The table lists the effective hole mass and energy above the bulk of 9 sheets that contain bismuth, all calculated with PBE+D3(BJ) in VASP 6.6.1.

```
crystal	form	hole mass (mₑ)	energy above the bulk (J/m²)
InBi2SbTe6	single layer	0.3	0.461
Bi2Te3	2 layers	0.3	0.459
MnBi2Te4	single layer	0.4	0.448
BiAsTeSe2	single layer	0.7	0.442
Bi2TeSe2	single layer	0.4	0.423
BiTeCl	3 layers	1.6	0.388
Ta2BiPS4O4	2 layers	3.2	0.380
BiTeI	2 layers	0.8	0.323
BiI3	2 layers	2.5	0.214
```

On the whole, the crystals with the higher energy above the bulk have the smaller effective hole mass. The tendency fails for BiAsTeSe2 against Bi2TeSe2: the energy above the bulk of BiAsTeSe2 is higher (0.442 J/m² versus 0.423 J/m²), and still its effective hole mass is larger (0.7 mₑ versus 0.4 mₑ).